PBEsol calculations performed in VASP 6.6.1 provide the change in volume per atom, substitution energy and distance to the site's neighbours of the 9 antimony-doped crystals collected here.

| crystal | crystal structure | defect | change in volume (%) | substitution energy (eV) | mean distance to neighbours (Å) |
|---|---|---|---|---|---|
| CdPbTeSe | R3m | Sb-doped, +3% biaxial strain in the (0001) plane, cell of 28 atoms | -0.700 | 1.145 | 3.063 |
| Au5Sn | R32 | Sb-doped, cell of 24 atoms | 0.327 | 0.398 | 2.952 |
| MgHgSe2 | P6_3mc | Sb-doped, cell of 32 atoms | 1.396 | 2.700 | 2.737 |
| MnSe | R-3m | Sb-doped, cell of 28 atoms | 0.545 | 2.002 | 2.735 |
| ZnCd2HgSe3S | Pm | Sb-doped, cell of 32 atoms | 0.794 | 1.732 | 2.686 |
| MgHg2Te2S | P3m1 | Sb-doped, cell of 24 atoms | 3.207 | 2.801 | 2.555 |
| Co2NiS4 | spinel | Sb-doped, cell of 28 atoms | 5.888 | 2.380 | 2.466 |
| CoNi3Si8 | I4/mmm | Sb-doped, cell of 24 atoms | 4.457 | 2.062 | 2.441 |
| SiC | wurtzite | Sb-doped, cell of 48 atoms | 4.292 | 7.344 | 2.354 |

A higher substitution energy is, for most entries, accompanied by a larger change in volume per atom. This does not apply to every pair. Sb-doped MgHgSe2 has a higher substitution energy than Sb-doped CoNi3Si8 (2.700 eV and 2.062 eV) and nevertheless a smaller change in volume per atom (1.396 % and 4.457 %). The highest substitution energy in the table belongs to Sb-doped SiC (7.344 eV), the lowest substitution energy to Sb-doped Au5Sn (0.398 eV).